**Calculated band gap and electron affinity of films that contain oxygen**

Below are band gap and electron affinity for 10 films that contain oxygen, as obtained from calculations with HSEsol in the unnamed code. Relaxation of the structures had been done separately with PBEsol.

```
crystal,crystal structure,film,band gap (eV),electron affinity (eV)
Cs2O(001),Pnnm,4.2 Å,1.1,0.9
MgO(110),rock salt,11.9 Å,3.5,2.0
GdNbO4(001),I4_1/a,11.0 Å,5.2,3.0
Sr2Fe2Se2OF2(100),I4/mmm,4.0 Å,1.8,3.4
MgZn3O4(100),–,"11 Å, Mg at the surface",3.0,3.4
NbAlO4(010),Pnc2,9.2 Å,4.3,4.2
NiWO4(001),P2/c,7.3 Å,3.1,4.8
SnSiO4(100),I-4,13.1 Å,4.2,5.1
HgSO4(100),Pmn2_1,16.4 Å,3.1,5.6
WTeO6(10-10),R-3,7.3 Å,2.4,6.7
```

Sorting the entries by band gap does not produce any clear trend in electron affinity.